Computed defect formation energy and outward shift of the neighbours: yttrium vacancies

This table holds calculated defect formation energy and outward shift of the neighbours of 9 yttrium vacancies. Method: PBE, program: unnamed code.

| crystal | crystal structure | defect | defect formation energy (eV) | mean outward shift of neighbours (Å) |
|---|---|---|---|---|
| YTaO4 | P2_1 | Y vacancy, cell of 23 atoms | 12.11 | 0.20 |
| Y2ScInN4 | I4/mmm | Y vacancy, cell of 31 atoms | 8.74 | 0.10 |
| YSc4N5 | C2/m | Y vacancy, cell of 49 atoms | 8.18 | 0.12 |
| GdYSb2 | R-3m | Y vacancy, cell of 27 atoms | 4.81 | -0.01 |
| EuY2Se4 | I-42d | Y vacancy, cell of 27 atoms | 4.65 | 0.12 |
| Y2O3 | C2/m | Y vacancy (site 2 of 3), cell of 29 atoms | 3.81 | 0.20 |
| LaYNi2C4 | Pmm2 | Y vacancy, cell of 31 atoms | 2.94 | 0.15 |
| YAl2 | cubic Laves | Y vacancy, cell of 47 atoms | 2.41 | -0.02 |
| Y3ScCu4 | Im-3m | Y vacancy, cell of 31 atoms | 2.17 | 0.13 |

The defect formation energy does not follow the outward shift of the neighbours in any clear way here.

The defects carry no charge. Atoms removed or added are exchanged with the pure elements.